## Computed band gap and effective electron mass for crystals of 5 elements

For 8 crystals of 5 elements, the band gap and effective electron mass were calculated with LDA using CP2K and are given below. The structures used here were obtained from an earlier relaxation with PBE+D3(BJ). The mean atomic mass is not a calculated result but follows from the chemical formula.

| crystal | structure | band gap (eV) | electron mass (mₑ) | mean atomic mass (u) |
|---|---|---|---|---|
| Al2AsPSe4S4 | P2 | 1.14 | 0.67 | 50.3 |
| Al2Ga9InSe3S9 | P31m | 1.14 | 0.17 | 55.1 |
| Al2AsPSe4S4 | P-4 | 1.14 | 0.99 | 50.3 |
| As4Se2S2BrCl3 | Pm | 1.11 | 0.37 | 59.0 |
| As2SeSBrCl | Pm | 1.10 | 0.35 | 62.7 |
| As4Se2S2Br3Cl | Pm | 1.05 | 0.32 | 66.4 |
| AlGa9In2Se3S9 | P31m | 0.99 | 0.15 | 58.7 |
| Ga6In6TeSe9S2 | P31m | 0.32 | 0.07 | 83.7 |

A larger band gap mostly goes with a larger effective electron mass. The trend does not hold for Al2Ga9InSe3S9 and As4Se2S2BrCl3. Although the band gap of Al2Ga9InSe3S9 is larger (1.14 eV versus 1.11 eV), its effective electron mass, 0.17 mₑ, is smaller than that of As4Se2S2BrCl3, 0.37 mₑ. The mean effective electron mass is 0.13 mₑ among the 3 crystals that contain indium and 0.54 mₑ among the others. Al2AsPSe4S4 (P-4) has the largest effective electron mass in the table at 0.99 mₑ, while Ga6In6TeSe9S2 has the smallest at 0.07 mₑ.